### Calculated volume per atom, band gap and c/a ratio for crystals of two elements

The volume per atom, band gap and c/a ratio below were calculated for 9 crystals of two elements with r2SCAN, using the unnamed code. Mean atomic mass is fixed by the formula and is not a result of the calculations.

```
crystal           volume per atom (Å³)  mean atomic mass (u)  band gap (eV)    c/a
PbS (P6_3/mmc)                    32.4                   120           1.73  1.196
GeTe (R3m)                        28.0                   100           0.64  2.642
WC (P-6m2)                        10.4                    98           0.00  0.974
TaN (P-6m2)                       10.8                    97           0.00  0.983
MoSi2 (I4/mmm)                    13.4                    51           0.00  2.442
Ni2Si (P6_3/mmc)                  10.7                    48           0.00  1.273
Ga2S3 (P-3m1)                     20.0                    47           0.71  2.608
TiAl (P4/mmm)                     16.1                    37           0.00  1.443
SiO2 (P3_121)                     12.6                    20           6.60  1.101
```

In most cases, a crystal with a larger c/a ratio also has a larger volume per atom. MoSi2 and PbS are an exception. With 2.442 against 1.196, MoSi2 has the larger c/a ratio, yet its volume per atom of 13.4 Å³ is smaller than the 32.4 Å³ of PbS.